**Crystals of space group C2/m, calculated density of states near the Fermi level and volume per atom**

This entry records density of states near the Fermi level and volume per atom for 9 crystals of space group C2/m. None of the values are measured: each comes from an LDA calculation in VASP 6.6.1. As is usual with LDA, volumes are likely slightly underestimated and densities slightly overestimated.

| crystal | DOS within 0.2 eV of the Fermi level (states/eV per atom) | volume per atom (Å³) |
|---|---|---|
| W3Mo2 | 0.524 | 15.36 |
| Ta3Nb2C5 | 0.324 | 10.85 |
| NiCu4 | 0.429 | 10.73 |
| CdNiPt2 | 0.968 | 14.45 |
| MgHgPd2O4 | 0.586 | 12.51 |
| Zr5Te2Se2 | 0.596 | 22.25 |
| NbAs2 | 0.099 | 17.46 |
| Al5In2 | 0.396 | 18.95 |
| NiHgPd2O4 | 0.446 | 12.50 |

No obvious pattern links the volume per atom of these crystals to their density of states near the Fermi level.